**Results for silicon vacancies in crystals that contain carbon: maximum shift of a host atom and defect formation energy**

The following table covers 20 silicon vacancies in crystals that contain carbon. It shows their calculated maximum shift of a host atom and defect formation energy, obtained with MACE-MPA-0 in MACE.

| crystal | crystal structure | defect | max. shift of a host atom (Å) | defect formation energy (eV) |
|---|---|---|---|---|
| Si2GeC | P3m1 | Si vacancy (site 2 of 4), cell of 31 atoms | 0.444 | 0.0 |
| TaSiC2 | P3m1 | Si vacancy (site 2 of 3), cell of 35 atoms | 0.381 | 4.7 |
| Si5Ge2SnC4 | Cm | Si vacancy (site 1 of 5), cell of 23 atoms | 0.861 | 2.3 |
| Si7Ge2C3 | Cm | Si vacancy (site 7 of 7), cell of 35 atoms | 0.298 | 2.7 |
| Si4Ge11C | Pm | Si vacancy (site 1 of 4), cell of 31 atoms | 0.355 | 1.6 |
| Ta3NbSiC3 | Immm | Si vacancy, cell of 31 atoms | 0.135 | -2.0 |
| Si5C | C2/m | Si vacancy (site 4 of 5), cell of 23 atoms | 1.306 | 1.8 |
| Si2Ge3C3 | P3m1 | Si vacancy (site 2 of 2), cell of 31 atoms | 0.416 | -0.1 |
| WMoSi2C4 | P3m1 | Si vacancy (site 2 of 2), cell of 31 atoms | 0.490 | 5.5 |
| SiSnC2 | P-4m2 | Si vacancy, cell of 31 atoms | 0.316 | 4.7 |
| Si14SnC | P-42m | Si vacancy (site 3 of 5), cell of 31 atoms | 0.391 | 2.3 |
| Si7C | Amm2 | Si vacancy (site 5 of 5), cell of 31 atoms | 0.515 | 1.3 |
| Si3C | R-3m | Si vacancy (next to 4 Si), cell of 31 atoms | 0.395 | -0.8 |
| Si4C | C2/m | Si vacancy (site 2 of 4), cell of 29 atoms | 0.715 | 0.5 |
| VSi3C4 | P3m1 | Si vacancy (site 2 of 3), cell of 31 atoms | 0.436 | 5.7 |
| MoSi4C5 | P3m1 | Si vacancy (site 1 of 4), cell of 39 atoms | 0.294 | 5.2 |
| TaSi4C5 | P3m1 | Si vacancy (site 1 of 4), cell of 39 atoms | 0.261 | 6.3 |
| Si5C3 | Cm | Si vacancy (next to 4 C), cell of 31 atoms | 0.499 | 3.4 |
| TiSi3C4 | Pmm2 | Si vacancy (site 2 of 2), cell of 31 atoms | 0.812 | 5.8 |
| SiPbC2 | P-4m2 | Si vacancy, cell of 31 atoms | 0.373 | 6.4 |

The Si vacancy in Si5C has the largest maximum shift of a host atom in the table, 1.306 Å. At the other end, the Si vacancy in Ta3NbSiC3 has the smallest maximum shift of a host atom, 0.135 Å. The maximum shift of a host atom does not follow the defect formation energy in any obvious way. Neither one rises or falls with the other across the table. Of the crystals in the table, 3 contain tantalum. These have a mean maximum shift of a host atom of 0.259 Å. The other crystals have a mean of 0.524 Å.